Each row gives one of 14 crystals that contain indium, with the volume per atom, density and formation energy calculated with PBEsol in Quantum ESPRESSO 7.5.

| crystal | structure | volume per atom (Å³) | density (g/cm³) | formation energy (eV/atom) |
|---|---|---|---|---|
| MgZnIn4O8 | F-43m | 12.683 | 6.3 | -1.7816 |
| Sc6InN7 | R-3m | 11.334 | 5.1 | -1.7701 |
| YSc2In2N5 | R3m | 12.341 | 6.4 | -1.1232 |
| YInMoSnS8 | I-4m2 | 24.698 | 3.8 | -0.6007 |
| AlInBN3 | P3m1 | 10.485 | 5.1 | -0.4647 |
| InCuO | C2/m | 16.395 | 6.6 | -0.4418 |
| La2In8Co | P4/mmm | 23.857 | 7.9 | -0.3897 |
| AlIn5PN5 | P3m1 | 15.898 | 6.1 | -0.1489 |
| KIn9Co2 | P6/mmm | 22.853 | 7.2 | -0.1008 |
| AlInBiP | R3m | 28.444 | 5.6 | -0.0671 |
| In5BN6 | P3m1 | 13.915 | 6.7 | 0.0800 |
| VInGe2 | R3m | 18.547 | 7.0 | 0.2516 |
| In4CN3 | Pm-3m | 12.727 | 8.4 | 0.4791 |
| In2CN | R-3m | 12.994 | 8.2 | 0.7986 |

At 0.7986 eV/atom, the formation energy of In2CN is the highest in the table. That of MgZnIn4O8, at -1.7816 eV/atom, is the lowest. As a rule, the formation energy is higher where the density is higher, with some exceptions. One exception is InCuO. It has a higher density than AlInBiP, 6.6 g/cm³ against 5.6 g/cm³, but a lower formation energy, -0.4418 eV/atom against -0.0671 eV/atom. Some of these crystals exist only on paper, and calculations of this kind do not show which of them can be made.